# Films with (11-20) faces: surface energy, density of states near the Fermi level and mean nearest-neighbour distance

We calculated the surface energy, density of states near the Fermi level and mean nearest-neighbour distance of 6 films with (11-20) faces. The method was r2SCAN+D3(BJ), and the program was the unnamed code.

\begin{tabular}{lrrrrr}
\hline
crystal & crystal structure & film & surface energy (J/m²) & DOS within 0.2 eV of the Fermi level (states/eV per atom) & mean nearest-neighbour distance (Å) \\
\hline
TiV2C2(11-20) & R-3m & 8.8 Å & 3.97 & 0.56 & 1.9719 \\
NbN(11-20) & NiAs type & 4.5 Å & 3.24 & 0.64 & 2.0302 \\
Ti6NO2(11-20) & P-31m & 10.2 Å & 3.22 & 0.98 & 2.0343 \\
VSi2(11-20) & P6\_222 & 7.5 Å & 2.82 & 0.61 & 2.4411 \\
HfP(11-20) & P6\_3/mmc & 9.1 Å & 2.17 & 0.46 & 2.5072 \\
Sr2N(11-20) & R-3m & 9.5 Å & 0.78 & 0.35 & 2.4238 \\
\hline
\end{tabular}

There is an inverse tendency between mean nearest-neighbour distance and surface energy. Crystals with a larger mean nearest-neighbour distance mostly show a lower surface energy. VSi2(11-20) and Sr2N(11-20) run against this trend. VSi2(11-20) has the larger mean nearest-neighbour distance (2.4411 Å against 2.4238 Å). Yet its surface energy is higher, at 2.82 J/m² against 0.78 J/m². In mean nearest-neighbour distance, VSi2(11-20) and Sr2N(11-20) are almost the same, with 2.4411 Å and 2.4238 Å. In surface energy, they differ markedly, with 2.82 J/m² and 0.78 J/m².